Crystals of the Cu3Au type that contain iridium: bulk modulus, lattice parameter a and transverse speed of sound

The table lists the bulk modulus, lattice parameter a and transverse speed of sound of 6 crystals of the Cu3Au type that contain iridium, calculated with PBE in GPAW.

```
crystal,bulk modulus (GPa),a (Å),transverse speed of sound (km/s)
HfIr3,279.8,3.96,2.795
TaIr3,325.5,3.92,3.165
Pd3Ir,212.2,3.91,2.438
ScIr3,246.3,3.94,2.662
ZrIr3,270.8,3.97,2.946
NbIr3,316.0,3.92,3.327
```

The transverse speed of sound ranges from 2.438 km/s for Pd3Ir to 3.327 km/s for NbIr3. Crystals with a higher bulk modulus mostly have a higher transverse speed of sound as well. HfIr3 goes against this: its bulk modulus is higher than that of ZrIr3 (279.8 GPa against 270.8 GPa), yet its transverse speed of sound is lower (2.795 km/s against 2.946 km/s).